The table below lists the effective hole mass and effective electron mass of 13 crystals that contain germanium, calculated with PBE in GPAW 26.7.0. I should mention that the geometries were relaxed with rev-vdW-DF2 before these calculations were done. The mean atomic mass in the table is not a result of the calculations. It follows directly from the formula.

| crystal | structure | hole mass (mₑ) | mean atomic mass (u) | electron mass (mₑ) |
|---|---|---|---|---|
| Ge3SnCl8 | P-6m2 | 2.51 | 51.7 | 1.8 |
| Ge3SnI8 | P-6m2 | 1.24 | 112.6 | 0.9 |
| Ge2O3 | Cmcm | 1.68 | 38.7 | 0.8 |
| Sc4GeTe7 | P-3m1 | 0.35 | 95.5 | 0.6 |
| GeSnO2 | Cmc2_1 | 0.99 | 55.8 | 0.4 |
| Sc2Ge2S5 | P-3m1 | 0.53 | 43.9 | 0.4 |
| Ge2SeS | P2_1/m | 0.48 | 64.1 | 0.3 |
| Ge4Se3S | Cc | 0.69 | 69.9 | 0.2 |
| Ge4Se3S | Pm | 0.60 | 69.9 | 0.2 |
| Ge3SnSe4 | Pm | 0.36 | 81.6 | 0.2 |
| Ge3SnSe4 | Cc | 0.47 | 81.6 | 0.2 |
| GePSe3 | C2/m | 0.43 | 68.1 | 0.2 |
| GeBi3SbTe7 | P3m1 | 0.08 | 142.9 | 0.1 |

Looking down the columns, the crystals with the larger effective electron mass usually also have the larger effective hole mass. Compare Sc4GeTe7 and Ge4Se3S (Cc): the effective electron mass is larger for Sc4GeTe7 (0.6 mₑ, against 0.2 mₑ), but the effective hole mass is smaller (0.35 mₑ, against 0.69 mₑ). Of all the crystals here, Ge3SnCl8 has the largest effective hole mass (2.51 mₑ), while GeBi3SbTe7 has the smallest (0.08 mₑ).